The ionisation energy and band gap given here for 6 films that contain zinc are computed values. They come from r2SCAN+D4 calculations carried out with VASP. Structural relaxation was done separately, using PBEsol.

| crystal | crystal structure | film | ionisation energy (eV) | band gap (eV) |
|---|---|---|---|---|
| MgZn2S3(100) | I-4m2 | 3.8 Å | 6.520 | 3.48 |
| MgZnTe2(11-20) | R3m | 8.8 Å | 5.798 | 2.67 |
| Zn3Hg2SeS4(010) | Imm2 | 4.0 Å | 5.460 | 1.84 |
| BaZn2As2(101) | – | 8 Å, As at the surface | 4.659 | 0.98 |
| SrZn2Sb2(10-11) | P-3m1 | 10.4 Å | 4.349 | 0.54 |
| Mg2ZnO3(10-10) | P-3m1 | 10.4 Å | 4.025 | 0.35 |

Of all crystals listed, MgZn2S3(100) has the largest band gap (3.48 eV). Mg2ZnO3(10-10) has the smallest band gap (0.35 eV). Band gap and ionisation energy put the crystals in one and the same order.